### Crystals of space group R-3: bulk modulus, mean nearest-neighbour distance and elastic constant C13

All of the numbers in the following table come from calculations with EAM, run in LAMMPS. They give the bulk modulus, mean nearest-neighbour distance and elastic constant C13 of 9 crystals of space group R-3.

```json
[
  {"crystal": "Ta3Ni4", "bulk modulus (GPa)": 197.27, "mean nearest-neighbour distance (Å)": 2.4817, "C13 (GPa)": 140.39},
  {"crystal": "WMo6", "bulk modulus (GPa)": 276.96, "mean nearest-neighbour distance (Å)": 2.7274, "C13 (GPa)": 196.80},
  {"crystal": "TaW6", "bulk modulus (GPa)": 291.65, "mean nearest-neighbour distance (Å)": 2.7293, "C13 (GPa)": 192.24},
  {"crystal": "W6Mo", "bulk modulus (GPa)": 302.77, "mean nearest-neighbour distance (Å)": 2.7353, "C13 (GPa)": 199.76},
  {"crystal": "TaAl10Cu", "bulk modulus (GPa)": 82.63, "mean nearest-neighbour distance (Å)": 2.8211, "C13 (GPa)": 53.68},
  {"crystal": "ZrTiTa12", "bulk modulus (GPa)": 177.38, "mean nearest-neighbour distance (Å)": 2.8343, "C13 (GPa)": 123.81},
  {"crystal": "TiTa6", "bulk modulus (GPa)": 173.32, "mean nearest-neighbour distance (Å)": 2.8355, "C13 (GPa)": 118.50},
  {"crystal": "Al6Ag", "bulk modulus (GPa)": 89.05, "mean nearest-neighbour distance (Å)": 2.8488, "C13 (GPa)": 69.06},
  {"crystal": "Ag6Au", "bulk modulus (GPa)": 104.56, "mean nearest-neighbour distance (Å)": 2.8589, "C13 (GPa)": 71.49}
]
```

There is a clear inverse trend between the mean nearest-neighbour distance and the elastic constant C13. On the whole, the crystals with a larger mean nearest-neighbour distance show a lower elastic constant C13. We should not expect the rule to hold for every pair. For W6Mo and Ta3Ni4, the mean nearest-neighbour distance values are 2.7353 Å and 2.4817 Å, so W6Mo has the larger one, but the elastic constant C13 values are 199.76 GPa and 140.39 GPa, and the elastic constant C13 of W6Mo is higher. Reading down the column, we find that the mean nearest-neighbour distance is largest for Ag6Au, at 2.8589 Å, and smallest for Ta3Ni4, at 2.4817 Å. A similar mean nearest-neighbour distance does not guarantee a similar elastic constant C13, as TaAl10Cu and TiTa6 show. With 2.8211 Å and 2.8355 Å, their mean nearest-neighbour distance hardly differs, but the elastic constant C13 is 53.68 GPa and 118.50 GPa respectively.